The table below lists the band gaps of 6 crystals that contain germanium, calculated with r2SCAN in VASP. The crystal structures were relaxed beforehand with rVV10. The column for mean atomic mass requires no calculation of the kind described above. It is determined by the formula.

| crystal | structure | band gap (eV) | mean atomic mass (u) |
|---|---|---|---|
| GeBi2Te4 | R3m | 0.417 | 143 |
| GeSnTe4 | P-3m1 | 0.000 | 117 |
| GeSnSe4 | P-3m1 | 0.000 | 85 |
| Cr2SiGeSe6 | R3 | 1.071 | 68 |
| GeSnS4 | P-3m1 | 0.721 | 53 |
| GeSnO4 | P-3m1 | 1.986 | 43 |

A higher mean atomic mass generally goes together with a smaller band gap in this table. The tendency does not hold for GeBi2Te4 and GeSnSe4. Although the mean atomic mass of GeBi2Te4 is higher (143 u, compared with 85 u), its band gap of 0.417 eV is larger than the 0.000 eV of GeSnSe4.